### Table of band gap and mean nearest-neighbour distance for single layers

All values of band gap and mean nearest-neighbour distance in this table come from PBE+D3(BJ) calculations performed with GPAW on 10 single layers.

\begin{tabular}{lrr}
\hline
crystal & band gap (eV) & mean nearest-neighbour distance (Å) \\
\hline
BeSiTeC & 0.000 & 2.02 \\
Zn2NCl & 0.478 & 2.06 \\
ZnPbSe2 & 1.402 & 2.59 \\
HgPbTeSe & 0.429 & 2.81 \\
NbSO & 0.000 & 2.22 \\
AlInO3 & 0.762 & 1.98 \\
CuTe & 0.000 & 2.59 \\
Bi5SbTe8Se & 0.816 & 3.05 \\
Hf2VS6 & 0.000 & 2.46 \\
Al2GeI2 & 0.000 & 2.74 \\
\hline
\end{tabular}

No clear relation between the mean nearest-neighbour distance and the band gap is apparent in this table. At the upper end of the range of mean nearest-neighbour distance lies Bi5SbTe8Se with 3.05 Å, and at the lower end AlInO3 with 1.98 Å.